### Calculated effective electron mass, lattice parameter a and effective hole mass of crystals of space group Pc

Listed in this table are 6 crystals of space group Pc, together with their effective electron mass, lattice parameter a and effective hole mass. All values were calculated with rev-vdW-DF2 using VASP 6.6.1.

| crystal | electron mass (mₑ) | a (Å) | hole mass (mₑ) |
|---|---|---|---|
| SnSeS | 0.20 | 6.3476 | 0.4 |
| Ge4Se3S | 0.24 | 5.8300 | 0.4 |
| GeSeS | 0.53 | 6.2336 | 0.5 |
| Sn2Se3S | 0.30 | 6.0465 | 1.1 |
| GePbO2 | 0.59 | 4.9735 | 1.5 |
| SnPbCl2O2 | 0.87 | 6.3471 | 2.0 |

As a rule, the effective hole mass and the effective electron mass rise together in this table, although individual crystals may depart from this. The tendency does not hold for Sn2Se3S and GeSeS. With an effective hole mass of 1.1 mₑ, Sn2Se3S lies above GeSeS at 0.5 mₑ, yet the effective electron mass of Sn2Se3S is smaller, with 0.30 mₑ against 0.53 mₑ.